Calculated values for films that contain titanium, mean nearest-neighbour distance and minimum direct gap

For 14 films that contain titanium we calculated the mean nearest-neighbour distance and minimum direct gap with r2SCAN, using the unnamed code. The results are collected in the table below.

```
crystal           crystal structure                     film  mean nearest-neighbour distance (Å)  minimum direct gap (eV)
TiSiO4(100)                    Cmmm                   12.6 Å                               1.7748                      1.6
MgTiO3(0001)                    R-3                    4.7 Å                               1.8097                      2.9
Li2TiF6(001)               P4_2/mnm                    9.1 Å                               1.8802                      5.2
ZrTi3O8(100)                   Cmmm                    9.7 Å                               1.8965                      1.9
TiAlBi2O6(11-20)                R-3                   11.1 Å                               1.9196                      1.6
ZrTiO4(001)                    P2/c                   10.2 Å                               1.9300                      2.7
TiO2(001)                  I4_1/amd                   19.4 Å                               1.9317                      2.1
Hf2Ti2SeO7(100)                   –  12 Å, Se at the surface                               1.9556                      1.5
Ti3Pb2O8(110)                  C2/m                   16.0 Å                               1.9577                      2.5
LiLaTiO4(100)                P4/nmm                    5.6 Å                               1.9957                      2.4
SrTiO3(100)                  I4/mcm                    8.3 Å                               1.9973                      2.8
Sr2TiO4(100)                 I4/mmm                    9.7 Å                               2.0930                      2.5
BaTiS4(001)                    C2/c                    5.6 Å                               2.3087                      1.8
TiPdSi2(010)                 Pmc2_1                    4.8 Å                               2.4259                      0.3
```

The minimum direct gap and the mean nearest-neighbour distance of these crystals do not follow each other in any clear way. Of the crystals listed, Li2TiF6(001) has the largest minimum direct gap (5.2 eV) and TiPdSi2(010) has the smallest minimum direct gap (0.3 eV).